## Net spin moment per atom and density of states near the Fermi level for a set of crystals that contain molybdenum

Listed below are the net spin moment per atom and density of states near the Fermi level of 10 crystals that contain molybdenum, as calculated in the unnamed plane-wave code with PBE. The column for the mean atomic mass is derived from the formula of each crystal rather than from the calculations.

```
crystal,mean atomic mass (u),net moment per atom (μB),DOS within 0.2 eV of the Fermi level (states/eV per atom)
FeMo (P4/mmm),76,0.939,0.8
Cr2MoN3 (Immm),40,0.752,0.4
NiMoSi (half-Heusler),61,0.532,0.9
Co2NiMo (Pmm2),68,0.529,1.2
Co3Mo (P6_3/mmc),68,0.231,0.8
VMoO5 (Amm2),32,0.090,0.4
NbMoO5 (Amm2),38,0.087,0.3
TiCrMo2B4 (Amm2),42,0.058,0.5
Ba2MoPbO6 (P4/mmm),67,0.054,0.4
NiMo (P4/mmm),77,0.040,1.0
```

A tendency can be observed for the density of states near the Fermi level to be higher in crystals whose mean atomic mass is higher, though not without exceptions. Compared with TiCrMo2B4, Ba2MoPbO6 has the higher mean atomic mass (67 u against 42 u) and nevertheless the lower density of states near the Fermi level (0.4 states/eV per atom against 0.5 states/eV per atom), contrary to the tendency. The mean density of states near the Fermi level is 1.0 states/eV per atom for the 3 crystals that contain nickel and 0.5 states/eV per atom for those that do not. The highest density of states near the Fermi level in the table belongs to Co2NiMo, at 1.2 states/eV per atom, while the lowest is that of NbMoO5, at 0.3 states/eV per atom. In mean atomic mass, Co2NiMo and Ba2MoPbO6 are almost equal, at 68 u and 67 u. In density of states near the Fermi level, by contrast, they differ distinctly, at 1.2 states/eV per atom and 0.4 states/eV per atom.